Computed minimum direct gaps of crystals that contain cadmium

Gathered in the table are 17 crystals that contain cadmium, together with their minimum direct gaps as calculated with PySCF using PBEsol. The crystal structures used here had previously been relaxed with PBE. Mean atomic masses are included for reference and follow from the formulas rather than from any calculation.

| crystal | structure | mean atomic mass (u) | minimum direct gap (eV) |
|---|---|---|---|
| CdPbTeSe | Pmm2 | 131.5 | 1.21 |
| In2CdTe4 | I-4 | 121.8 | 0.74 |
| CdPb5Se2S4 | C2/m | 119.5 | 0.81 |
| CdPbSe2 | Pmn2_1 | 119.4 | 1.17 |
| ZnCd2Te3 | P3m1 | 112.2 | 0.50 |
| Cd3Te2Se | Imm2 | 111.9 | 0.36 |
| Al2CdTe4 | I-4 | 96.7 | 1.61 |
| ZnCdTeSe | Pmm2 | 96.1 | 0.34 |
| In2CdSe4 | I-42m | 94.0 | 0.64 |
| BaCd2P2 | P-3m1 | 84.8 | 0.53 |
| CdS | P6_3mc | 72.2 | 0.89 |
| CdS | zinc blende | 72.2 | 0.87 |
| Zn2CdHgS4 | P3m1 | 71.5 | 0.53 |
| Ca2CdHgS4 | P3m1 | 65.2 | 0.78 |
| CdZnS2 | P3m1 | 60.5 | 1.12 |
| CdZnS2 | R3m | 60.5 | 1.08 |
| CdF2 | fluorite | 50.1 | 3.19 |

Across the table, the minimum direct gap and the mean atomic mass appear largely unrelated. At one end of the range of minimum direct gaps stands CdF2 with 3.19 eV, at the other ZnCdTeSe with 0.34 eV.